## Data set: minimum direct gap and ionisation energy of films with (100) faces

For each of 10 films with (100) faces, the file records the minimum direct gap and ionisation energy as calculated with HSE06@PBE using GPAW. The crystal structures had been relaxed beforehand with PBE, not with the method used for these calculations.

```
crystal          crystal structure             film  minimum direct gap (eV)  ionisation energy (eV)
MgF2(100)                   rutile           11.7 Å                      8.7                  11.357
CO2(100)                  P4_12_12            4.1 Å                      7.0                   9.464
ZrO2(100)                 P4_2/mnm           12.3 Å                      5.6                   8.745
NaLiC2(100)                   Imm2            8.1 Å                      4.8                   5.584
Sr2MgB2O6(100)                C2/m           12.0 Å                      4.8                   5.761
Al4N3F3(100)                    C2            8.2 Å                      3.8                   5.905
MgBe2Pb2S5(100)               C2/m           12.9 Å                      2.3                   5.836
BiSbSe3(100)                  Pnma           11.6 Å                      1.6                   5.664
Si2Sn(100)                   I-4m2  8.3 Å, H-capped                      1.4                   4.843
AlGa2Sb2As(100)               Imm2            8.6 Å                      1.0                   4.990
```

At 11.357 eV, the ionisation energy of MgF2(100) is the highest in the table, whereas that of Si2Sn(100), at 4.843 eV, is the lowest. There is a broad tendency for a higher ionisation energy to go with a larger minimum direct gap.

MgBe2Pb2S5(100) and NaLiC2(100) go against this tendency. The ionisation energy of MgBe2Pb2S5(100) is higher (5.836 eV compared with 5.584 eV), but its minimum direct gap, at 2.3 eV, is smaller than the 4.8 eV of NaLiC2(100). Sr2MgB2O6(100) (5.761 eV) and BiSbSe3(100) (5.664 eV) are almost matched in ionisation energy, yet their minimum direct gap differs noticeably, at 4.8 eV and 1.6 eV respectively.